### Computed volume per atom, density of states near the Fermi level, lattice parameter c and density for crystals with the hcp structure

Listed are 9 crystals with the hcp structure with their volume per atom, density of states near the Fermi level, lattice parameter c and density, each calculated with vdW-DF-C09 in SIESTA 5.4.2.

```
crystal	volume per atom (Å³)	DOS within 0.2 eV of the Fermi level (states/eV per atom)	c (Å)	density (g/cm³)
Ag	16.875	0.28	4.7130	10.614
Al	16.538	0.41	4.7869	2.709
Mg	22.528	0.37	5.1740	1.792
Y	31.045	1.94	5.5959	4.755
Cd	20.040	0.26	5.1869	9.315
Ir	14.265	1.17	4.4246	22.375
Re	14.622	0.78	4.4505	21.146
Tl	29.355	0.41	5.4521	11.561
Ti	16.753	1.04	4.5922	4.744
```

The density of states near the Fermi level of Y, 1.94 states/eV per atom, is the highest in the table, and that of Cd, 0.26 states/eV per atom, is the lowest. Across these crystals, the density gives no clear indication of the density of states near the Fermi level. The density hardly separates Y from Ti, at 4.755 g/cm³ and 4.744 g/cm³, while the density of states near the Fermi level does, at 1.94 states/eV per atom and 1.04 states/eV per atom.